For 12 crystals that contain selenium, this entry gives minimum direct gaps as obtained from WC calculations in FLEUR. Structural relaxation preceded these calculations and was done with r2SCAN. Being fixed by the formula, the mean atomic mass is listed for reference and was not calculated.

```
crystal           mean atomic mass (u)  minimum direct gap (eV)
Mg2SeS (I-42d)                   39.91                     2.81
Ca3GeSe4 (Pmmm)                  63.59                     1.41
BeCd3SeS3 (R3m)                  65.17                     1.37
MgCdSe2 (P-3m1)                  73.66                     0.62
Zn3CdTe2Se2 (Pm)                 90.21                     0.48
CuBiSeO (P4/nmm)                 91.87                     0.24
HfSe2 (P2_1/c)                  112.14                     0.94
RbAuSe (Cmcm)                   120.47                     1.94
LaTlSe2 (R-3m)                  125.31                     2.03
CdPb3Se4 (C2/m)                 131.24                     0.75
Pb2SeS (R-3m)                   131.36                     0.30
CsAuSe (Cmcm)                   136.28                     1.85
```

In this set the minimum direct gap is largest for Mg2SeS (2.81 eV) and smallest for CuBiSeO (0.24 eV). No clear relation between minimum direct gap and mean atomic mass appears in this table.